# Computed band gaps for crystals of space group P3m1

For 8 crystals of space group P3m1, we calculated the band gaps with HSE03, using VASP. The results are collected in the table below. The crystal structures had been relaxed with PBE+D3(BJ) before these calculations. The mean atomic mass in the table is not a result of the calculations but follows directly from the formula.

| crystal | band gap (eV) | mean atomic mass (u) |
|---|---|---|
| TiSeS | 0.0 | 52.97 |
| ZrHf3Se5S3 | 0.6 | 93.14 |
| Sn4Se3S5 | 0.8 | 72.67 |
| W2Mo2Se5S3 | 0.9 | 87.55 |
| Mo4Se5S3 | 0.9 | 72.90 |
| WMoTeSe3 | 1.0 | 107.38 |
| W2Mo2SeS7 | 1.1 | 71.91 |
| ScInCS | 1.4 | 50.96 |

The largest band gap in the table belongs to ScInCS (1.4 eV), and the smallest to TiSeS (0.0 eV). No systematic connection between the band gap and the mean atomic mass is apparent in these results.